A comparison of density and volume per atom across crystals of the Cu3Au type

This table summarises the density and volume per atom of 11 crystals of the Cu3Au type. The values are not measured but were calculated with LDA in VASP 6.6.1. With LDA, volumes usually come out slightly smaller than measured. The densities are therefore slightly overestimated.

```json
[
  {"crystal": "CdPd3", "density (g/cm³)": 11.92, "volume per atom (Å³)": 15.0},
  {"crystal": "Lu3Cd", "density (g/cm³)": 11.05, "volume per atom (Å³)": 23.9},
  {"crystal": "ScIr3", "density (g/cm³)": 17.69, "volume per atom (Å³)": 14.6},
  {"crystal": "Si3Sn", "density (g/cm³)": 4.80, "volume per atom (Å³)": 17.5},
  {"crystal": "Pd3Re", "density (g/cm³)": 14.88, "volume per atom (Å³)": 14.1},
  {"crystal": "Pd3Tc", "density (g/cm³)": 12.33, "volume per atom (Å³)": 14.0},
  {"crystal": "CaZn3", "density (g/cm³)": 5.41, "volume per atom (Å³)": 18.1},
  {"crystal": "GaPt3", "density (g/cm³)": 18.79, "volume per atom (Å³)": 14.5},
  {"crystal": "Li3Ti", "density (g/cm³)": 1.71, "volume per atom (Å³)": 16.7},
  {"crystal": "Pt3Rh", "density (g/cm³)": 19.82, "volume per atom (Å³)": 14.4},
  {"crystal": "GaSb3", "density (g/cm³)": 7.34, "volume per atom (Å³)": 24.6}
]
```

Within this set, the largest volume per atom belongs to GaSb3 (24.6 Å³), while the smallest volume per atom is found for Pd3Tc (14.0 Å³). The table shows a broad inverse tendency: where the density is higher, the volume per atom is usually smaller. One departure concerns Lu3Cd and Li3Ti. With a density of 11.05 g/cm³, Lu3Cd exceeds Li3Ti (1.71 g/cm³), while its volume per atom, at 23.9 Å³, is larger than that of Li3Ti, at 16.7 Å³. The greater density of Lu3Cd relative to Li3Ti, despite its larger volume per atom, follows from its mean atomic mass of 159.3 u, compared with 17.2 u. Density being mean atomic mass over volume per atom, no further explanation is required.